## Calculated defect formation energy, maximum shift of a host atom and outward shift of the neighbours of point defects in crystals that contain titanium

We list below the defect formation energy, maximum shift of a host atom and outward shift of the neighbours of 8 point defects in crystals that contain titanium. None of these numbers is measured: all come from PBEsol calculations run in Quantum ESPRESSO.

| crystal | crystal structure | defect | defect formation energy (eV) | max. shift of a host atom (Å) | mean outward shift of neighbours (Å) |
|---|---|---|---|---|---|
| TiIrO4 | Cmmm | Ti-on-Ir antisite, cell of 24 atoms | -6.74 | 0.05 | -0.01 |
| TiTaNb2Si4 | Pmm2 | Ti-on-Nb antisite (next to 6 Si and 4 Ti), cell of 32 atoms | -0.16 | 0.08 | -0.03 |
| ZrTiN2 | R-3m | Zr-on-Ti antisite, cell of 28 atoms | 0.12 | 0.06 | 0.06 |
| Zr3TiN4 | Pm-3m | Ti-on-Zr antisite, cell of 32 atoms | 0.27 | 0.06 | -0.05 |
| TiSi5C6 | P3m1 | Si-on-C antisite (site 3 of 6), cell of 48 atoms | 0.77 | 1.95 | 0.24 |
| Ti4Nb3Al9 | P4/mmm | Nb vacancy (site 2 of 2), cell of 31 atoms | 1.86 | 0.07 | -0.04 |
| Zr2Ti2CN3 | R3m | N vacancy (next to 3 Ti and 3 Zr), cell of 31 atoms | 3.03 | 0.10 | 0.07 |
| Ti3WO8 | Cmmm | O vacancy (site 3 of 3), cell of 23 atoms | 5.71 | 0.41 | -0.10 |

The defect formation energy is highest for the O vacancy in Ti3WO8, at 5.71 eV, and lowest for the Ti-on-Ir antisite in TiIrO4, at -6.74 eV. As a rule of thumb, a higher defect formation energy goes with a larger maximum shift of a host atom in this table, with some exceptions. One exception: the Ti-on-Zr antisite in Zr3TiN4 has a higher defect formation energy than the Ti-on-Nb antisite in TiTaNb2Si4 (0.27 eV against -0.16 eV), while its maximum shift of a host atom is smaller (0.06 Å against 0.08 Å). Each defect is neutral, and its energy assumes that atoms are exchanged with the pure elements.